Listed: minimum direct gaps of 13 crystals that contain scandium, computed with LDA in Quantum ESPRESSO. The crystal structures had been relaxed with a different method, r2SCAN, before these calculations. Mean atomic masses are taken from the formulas, not from the calculations.

```
crystal	mean atomic mass (u)	minimum direct gap (eV)
KScHf2O6 (Amm2)	53.70	3.590
ScTaO4 (I-4m2)	48.32	2.976
Sc2CdS4 (spinel)	47.22	0.726
YSc2InN4 (P2/m)	43.71	0.705
Sc5In3N8 (P3m1)	42.58	0.874
Sc2InN3 (I4/mmm)	41.13	0.474
Y2Sc2GaN5 (C2/m)	40.75	1.190
Sc3InN4 (I4/mmm)	38.21	0.622
Sc2AlInN4 (I-4m2)	35.97	1.495
Sc5InN6 (P2/m)	35.30	0.445
Sc3AlInN5 (Cm)	34.67	1.487
Sc3AlInN5 (R3m)	34.67	1.530
Sc3AlGaN5 (Cm)	30.16	1.339
```

The largest minimum direct gap is found for KScHf2O6 (3.590 eV), the smallest for Sc5InN6 (0.445 eV). The minimum direct gap and the mean atomic mass vary independently of each other in this set, as far as can be seen. The 10 crystals that contain nitrogen have a mean minimum direct gap of 1.016 eV, the others a mean of 2.431 eV.